Here the mean nearest-neighbour distance, formation energy and density of 9 crystals of space group P6_3mc are shown. Each value was calculated in MACE, with MACE-MPA-0+D3(BJ) as the method.

```
crystal   mean nearest-neighbour distance (Å)  formation energy (eV/atom)  density (g/cm³)
In2TeSe                                 2.752                       -0.37              5.5
MoTeSe                                  2.604                       -0.47              7.5
SnS2                                    2.575                       -0.56              4.6
MgZnSe2                                 2.488                       -0.96              4.2
Zn2CdSe3                                2.488                       -0.63              5.4
GaSe                                    2.449                       -0.60              5.0
YGaCO                                   2.054                       -1.44              5.8
ZnCdO2                                  2.035                       -1.32              6.1
HfSiO4                                  1.681                       -3.15              3.2
```

In general, the mean nearest-neighbour distance tends to be larger where the formation energy is higher. This is a tendency, not a strict rule. An exception to this tendency is formed by GaSe and MgZnSe2. The formation energy of GaSe is higher (-0.60 eV/atom against -0.96 eV/atom), yet its mean nearest-neighbour distance (2.449 Å) is smaller than that of MgZnSe2 (2.488 Å). The table can be split into the 3 crystals that contain oxygen and the rest. The mean formation energy is -1.97 eV/atom for the first group and -0.60 eV/atom for the second. For In2TeSe, the formation energy is highest in the table, at -0.37 eV/atom. For HfSiO4, it is lowest, at -3.15 eV/atom.